## Surface energy and mean nearest-neighbour distance calculated for films that contain aluminium

MACE-MPA-0 calculations with MACE were performed for 8 films that contain aluminium, and the resulting surface energy and mean nearest-neighbour distance are given in the table.

| crystal | crystal structure | film | surface energy (J/m²) | mean nearest-neighbour distance (Å) |
|---|---|---|---|---|
| NbAl5Ni2(100) | I4/mmm | 5.9 Å | 1.7 | 2.4742 |
| InAlN2(11-20) | R-3m | 4.6 Å | 1.7 | 2.0817 |
| Al3Ni(010) | Pnma | 11.0 Å | 1.5 | 2.4106 |
| Ti2AlAs(100) | Imm2 | 3.4 Å | 1.3 | 2.5744 |
| Zn2Al7(10-10) | P-31m | 4.2 Å | 0.8 | 2.8286 |
| AlGa4SbAs4(010) | Cm | 6.1 Å | 0.5 | 2.4722 |
| AlInO3(100) | C2/m | 18.9 Å | 0.4 | 1.8597 |
| Al2BiAs(11-20) | P3m1 | 12.8 Å | 0.3 | 2.5466 |

Within this table, the surface energy shows no systematic dependence on the mean nearest-neighbour distance. The 3 crystals that contain arsenic show a mean surface energy of 0.7 J/m², compared with 1.2 J/m² for the remaining ones. Although the mean nearest-neighbour distances of NbAl5Ni2(100) and AlGa4SbAs4(010) are almost equal, at 2.4742 Å and 2.4722 Å, their surface energies differ markedly, at 1.7 J/m² and 0.5 J/m².